Computed surface energy and mean nearest-neighbour distance for a set of films with (0001) faces

All entries in the table below, the surface energy and mean nearest-neighbour distance of 10 films with (0001) faces, are results of calculations with MACE-MPA-0+D3(BJ) performed in MACE 0.3.16.

```
crystal         crystal structure    film  surface energy (J/m²)  mean nearest-neighbour distance (Å)
Si3N4(0001)                P6_3/m   4.4 Å                   3.02                                1.671
GeO2(0001)                 P3_221   5.7 Å                   1.73                                1.710
Ge3N4(0001)                P6_3/m   6.2 Å                   1.98                                1.791
Ga2O3(0001)                  R-3c   4.5 Å                   1.47                                1.838
ZnSnO3(0001)                  R-3   9.5 Å                   0.82                                1.992
GaInO3(0001)                  R-3   4.7 Å                   1.58                                2.004
ScInO3(0001)                  R-3  14.4 Å                   1.69                                2.077
In2O3(0001)                  R-3c   9.8 Å                   1.45                                2.096
Y2O3(0001)                   R-3c   5.1 Å                   1.62                                2.117
YbMg2Sb2(0001)              P-3m1   7.4 Å                   0.80                                2.818
```

The mean nearest-neighbour distance spans a range from 1.671 Å for Si3N4(0001) to 2.818 Å for YbMg2Sb2(0001). The mean nearest-neighbour distance and the surface energy broadly run against each other: where the mean nearest-neighbour distance is larger, the surface energy is usually lower. A counterexample is provided by Y2O3(0001) and ZnSnO3(0001). With a mean nearest-neighbour distance of 2.117 Å, Y2O3(0001) lies above ZnSnO3(0001) at 1.992 Å, but its surface energy, at 1.62 J/m², is higher than the 0.82 J/m² found for ZnSnO3(0001).